The table below lists the bulk moduli of 16 crystals of three elements, as calculated with PBEsol+D3(BJ) in the unnamed plane-wave code. It should be kept in mind that the mean atomic mass follows from the formula alone and is not a computed result.

```
crystal           structure  mean atomic mass (u)  bulk modulus (GPa)
CsSnI3     cubic perovskite                 126.5                  20
LiInTe2        chalcopyrite                  94.2                  30
CsHgBr3    cubic perovskite                 114.6                  32
CsHgCl3    cubic perovskite                  88.0                  38
CsCaF3     cubic perovskite                  46.0                  57
Bi4Ge3O12             I-43d                  65.6                  62
MgO2H2                P-3m1                  11.7                  63
RbMnF3     cubic perovskite                  39.5                  73
RbZnF3     cubic perovskite                  41.6                  84
LiMn2O4              spinel                  25.8                 161
HgCr2O4              spinel                  52.7                 185
CdAl2O4              spinel                  32.9                 194
GeFe2O4              spinel                  35.5                 200
ZnAl2O4              spinel                  26.2                 209
SrVO3      cubic perovskite                  37.3                 210
Ti4AlN3            P6_3/mmc                  32.6                 227
```

The bulk modulus is highest for Ti4AlN3, which reaches 227 GPa, and lowest for CsSnI3, which has 20 GPa. In most cases, the crystals whose mean atomic mass is higher are those whose bulk modulus is lower. Consider, as a counterexample, SrVO3 and MgO2H2. The mean atomic mass is 37.3 u for SrVO3 and 11.7 u for MgO2H2, whereas the bulk modulus is 210 GPa and 63 GPa, so the bulk modulus of SrVO3 is higher despite its higher mean atomic mass. The 3 crystals that contain aluminium have a mean bulk modulus of 210 GPa, the others one of 93 GPa.